## Computed mean nearest-neighbour distance and density across crystals that contain iridium

For 6 crystals that contain iridium I computed the mean nearest-neighbour distance and density with PBE in CP2K, and the results are collected in the table below.

```
crystal             mean nearest-neighbour distance (Å)  density (g/cm³)
AuIr (WC type)                                    2.791           20.066
Ti4Pd3Ir (P4/mmm)                                 2.723            9.248
Rh3Ir (Cu3Au type)                                2.718           14.645
Al3CuIr (P3m1)                                    2.497            7.142
TiIrSi2 (P2_1/m)                                  2.449            8.562
IrMoO6 (P4/mmm)                                   1.897            5.841
```

Of all the entries, AuIr shows the highest density (20.066 g/cm³) and IrMoO6 the lowest (5.841 g/cm³). On the whole, a higher density goes along with a larger mean nearest-neighbour distance in this set. This does not hold for Rh3Ir and Ti4Pd3Ir: the density of Rh3Ir is higher (14.645 g/cm³ compared with 9.248 g/cm³), but its mean nearest-neighbour distance is smaller, 2.718 Å against 2.723 Å.